Calculated volume per atom and density of crystals of two elements

Listed below are 10 crystals of two elements together with their volume per atom and density, as calculated with LDA in CP2K 2026.2. It should be kept in mind that the mean atomic mass follows from the formula alone and is not a computed result.

```
crystal            volume per atom (Å³)  density (g/cm³)  mean atomic mass (u)
LaI3 (R-3)                         44.7             4.82                 129.9
InSb (Pmmn)                        26.5             7.42                 118.3
YIn3 (Cu3Au type)                  23.0             7.83                 108.3
GaTe (P-6m2)                       29.2             5.60                  98.7
Ge3Sn (P3m1)                       24.5             5.70                  84.1
AsP (R3m)                          17.9             4.90                  52.9
Ga2S3 (I4_1md)                     23.1             3.39                  47.1
Mn5Si3 (P6_3/mcm)                  10.5             7.07                  44.9
Mg5In (P-62m)                      22.2             2.94                  39.4
SiC (Iba2)                          9.7             3.43                  20.0
```

The volume per atom and the mean atomic mass broadly go together: where the volume per atom is larger, the mean atomic mass is usually higher as well. One exception is Ge3Sn: its volume per atom of 24.5 Å³ is larger than that of YIn3 (23.0 Å³), but its mean atomic mass, 84.1 u, is lower than the 108.3 u of YIn3.

The volume per atom spans a range from 9.7 Å³ for SiC to 44.7 Å³ for LaI3. With a volume per atom of 23.0 Å³ for YIn3 and 23.1 Å³ for Ga2S3, the two crystals are close in this respect, but their mean atomic mass values of 108.3 u and 47.1 u are clearly apart.